## The density, bulk modulus and mean nearest-neighbour distance of crystals of two elements

Here are 8 crystals of two elements, each with its density, bulk modulus and mean nearest-neighbour distance. None of these numbers is measured. They come from HSE06 calculations that I ran in the unnamed plane-wave code.

| crystal | structure | density (g/cm³) | bulk modulus (GPa) | mean nearest-neighbour distance (Å) |
|---|---|---|---|---|
| AlSe | rock salt | 4.43 | 73.1 | 2.7085 |
| ZnSe | R3m | 5.17 | 62.0 | 2.4682 |
| ZnTe | R3m | 5.52 | 47.4 | 2.6601 |
| V7Co | I4/mmm | 6.91 | 221.0 | 2.5080 |
| AlNi2 | I4/mmm | 7.09 | 180.3 | 2.4213 |
| Lu2C | R-3m | 9.54 | 78.6 | 2.4206 |
| Pt4Mo | I4/m | 19.40 | 294.8 | 2.7300 |
| IrW | Pmma | 21.22 | 374.9 | 2.7110 |

The bulk modulus and the density largely move in step: the higher the one, the higher the other, as a rule. The rule does not hold for AlSe compared with ZnTe. Its bulk modulus is higher (73.1 GPa versus 47.4 GPa), but its density is lower (4.43 g/cm³ versus 5.52 g/cm³).